Calculations with SevenNet-0, run in SevenNet, supply the formation energy, mean nearest-neighbour distance and density of the 14 crystals that contain antimony in the table. The calculations play no part in the mean atomic mass, which the formula already gives.

```
crystal               formation energy (eV/atom)  mean atomic mass (u)  mean nearest-neighbour distance (Å)  density (g/cm³)
Li3SbO4 (I4/mmm)                          -1.834                    26                               2.0330             4.45
Ca2SbPO6 (Fm-3m)                          -2.029                    33                               1.9983             4.37
KSbF6 (P4_2/mcm)                          -2.551                    34                               2.0127             3.23
Ti2Sb2O7 (Fd-3m)                          -2.149                    41                               2.0483             5.56
AlBSbAs (Pm)                               0.086                    59                               2.2564             4.74
TiNi2Sb (Heusler)                         -0.390                    72                               2.6488             8.33
SbS (NiAs type)                            0.045                    77                               2.8818             5.59
Al3In3Sb2As3P (P31m)                      -0.283                    77                               2.5358             4.56
CaIn2SbP (P6_3mc)                         -0.482                    84                               2.8274             4.79
Ba2Au3Sb3O8 (R32)                         -1.058                    85                               2.2376             8.28
Lu2Ga2SbAsP2 (Pmm2)                       -0.505                    94                               2.5326             5.58
In3Sb2P (I-4m2)                           -0.113                   103                               2.7443             5.20
GeSb2Te3S (Imm2)                          -0.031                   104                               2.7791             5.62
BaFe4Sb12 (Im-3)                          -0.209                   107                               2.6307             7.63
```

At the top of the range in mean nearest-neighbour distance stands SbS with 2.8818 Å. At the bottom stands Ca2SbPO6 with 1.9983 Å. A larger mean nearest-neighbour distance usually goes with a higher formation energy, although the trend is not strict. Compare CaIn2SbP with AlBSbAs: the mean nearest-neighbour distance of CaIn2SbP, 2.8274 Å, exceeds that of AlBSbAs, 2.2564 Å, yet the formation energy of CaIn2SbP, -0.482 eV/atom, is lower than the 0.086 eV/atom of AlBSbAs. AlBSbAs and Ba2Au3Sb3O8 have nearly the same mean nearest-neighbour distance, 2.2564 Å and 2.2376 Å, but their formation energy differs clearly: 0.086 eV/atom against -1.058 eV/atom.

Whether all of these crystals can be made is a question that calculations of this kind do not answer, and some of them exist only on paper.